# Comparison of density of states near the Fermi level and formation energy across crystals that contain carbon

Calculations with PBEsol in VASP 6.6.1 were carried out for 15 crystals that contain carbon, and the resulting density of states near the Fermi level and formation energy are tabulated below.

| crystal | structure | DOS within 0.2 eV of the Fermi level (states/eV per atom) | formation energy (eV/atom) |
|---|---|---|---|
| V2GaC | R-3m | 0.603 | −0.5257 |
| HfW4CN4 | R3m | 0.532 | −0.3234 |
| TiSi2SnC2 | Imm2 | 0.499 | 0.2102 |
| Cu2C | Pnnm | 0.476 | 0.8640 |
| SnC | WC type | 0.464 | 1.5517 |
| Ti4Al2CN | P-3m1 | 0.440 | −1.0306 |
| Ta3NiC4 | Immm | 0.399 | −0.1887 |
| CrMoCN | P-6m2 | 0.375 | −0.3776 |
| HfTaNbC3 | P3m1 | 0.279 | −0.8083 |
| Ta2W3CN4 | I4/mmm | 0.253 | −0.4841 |
| Lu3AlC | Pm-3m | 0.216 | −0.4754 |
| SnC | R-3m | 0.146 | 0.7876 |
| ZrHf3C4 | Pmmm | 0.144 | −1.0064 |
| Si3Ge5C2 | R3m | 0.139 | 0.4481 |
| SnCN2 | Ima2 | 0.083 | 0.6338 |

- The formation energy ranges from −1.0306 eV/atom for Ti4Al2CN to 1.5517 eV/atom for SnC (WC type).
- If the crystals are sorted by formation energy, the values of density of states near the Fermi level show no recognisable trend.
- For the 4 crystals that contain tin, the formation energy averages 0.7958 eV/atom. The remaining crystals average −0.3553 eV/atom.